We consider 6 crystals that contain magnesium. Their volume per atom, band gap and density, given in the table, are results of LDA calculations carried out in CP2K 2026.2. The column of mean atomic masses is derived from the formulas and not from the calculations.

| crystal | structure | volume per atom (Å³) | mean atomic mass (u) | band gap (eV) | density (g/cm³) |
|---|---|---|---|---|---|
| Mg3As2 | Pn-3m | 23.230 | 44.6 | 0.5 | 3.2 |
| MgSnN2 | P3m1 | 13.681 | 42.8 | 0.0 | 5.2 |
| Mg5ZnO6 | Cmmm | 9.295 | 23.6 | 2.6 | 4.2 |
| MgCdS2 | R-3m | 18.482 | 50.2 | 1.1 | 4.5 |
| Mg2ZnC3N6 | C2/m | 10.488 | 19.5 | 2.8 | 3.1 |
| Mg2SbSe2 | P6_3/mmc | 23.975 | 65.7 | 0.0 | 4.5 |

The band gap and the density tend to move in opposite directions: where the band gap is larger, the density is mostly lower. Consider, as a counterexample, Mg5ZnO6 and Mg3As2. The band gap is 2.6 eV for Mg5ZnO6 and 0.5 eV for Mg3As2, whereas the density is 4.2 g/cm³ and 3.2 g/cm³, so the density of Mg5ZnO6 is higher despite its larger band gap.